Crystals that contain zinc and their calculated formation energy and effective electron mass

For 8 crystals that contain zinc, the table gives the formation energy and effective electron mass. These are calculated values, obtained with PBEsol in SIESTA. The mean atomic mass column is read off the formula of each crystal and was not calculated.

```
crystal     structure  formation energy (eV/atom)  mean atomic mass (u)  electron mass (mₑ)
Mg3Zn4O7         Imm2                      −2.003                  31.9                0.24
Ba2Zn3PbO6         C2                      −1.898                  64.5                0.61
MgZn3O4           R3m                      −1.796                  35.6                0.19
ZnGeO3            R-3                      −1.626                  37.2                0.23
ZnHgSiS4          I-4                      −0.573                  60.3                0.25
Zn5CdTe2S4         Cm                      −0.529                  68.6                0.12
Zn6Te3SeS2         Cm                      −0.468                  76.5                0.11
ZnHgSiSe4         I-4                      −0.414                  87.1                0.13
```

The effective electron mass is largest for Ba2Zn3PbO6, at 0.61 mₑ, and smallest for Zn6Te3SeS2, at 0.11 mₑ. Crystals with a larger effective electron mass mostly have a lower formation energy.

ZnHgSiS4 and MgZn3O4 go against the tendency. Although the effective electron mass of ZnHgSiS4 is larger (0.25 mₑ versus 0.19 mₑ), its formation energy is higher than that of MgZn3O4 (−0.573 eV/atom versus −1.796 eV/atom). If we take the 4 crystals that contain oxygen, their effective electron mass averages 0.32 mₑ. For the rest of the table the average is 0.15 mₑ.